**Table of formation energy and net spin moment per atom for crystals of space group Pmn2_1**

The table contains 6 crystals of space group Pmn2_1 together with their formation energy and net spin moment per atom, which were calculated with PBE+U in VASP 6.6.1.

| crystal | formation energy (eV/atom) | net moment per atom (μB) |
|---|---|---|
| EuMn2Fe2Ge2 | -0.133 | 0.0 |
| CsNbCo2O6 | -1.933 | 0.0 |
| Na2FeGeO4 | -1.972 | 0.5 |
| LiVCrO5 | -2.157 | 0.2 |
| Li2CrGeO5 | -2.181 | 0.2 |
| NaYMn2O6 | -2.390 | 0.6 |

Crystals with a larger net spin moment per atom tended to have a lower formation energy. Na2FeGeO4 and Li2CrGeO5 went against this. With 0.5 μB, Na2FeGeO4 had a larger net spin moment per atom than Li2CrGeO5, which had 0.2 μB. Even so, the formation energy of Na2FeGeO4, -1.972 eV/atom, was higher than that of Li2CrGeO5, -2.181 eV/atom.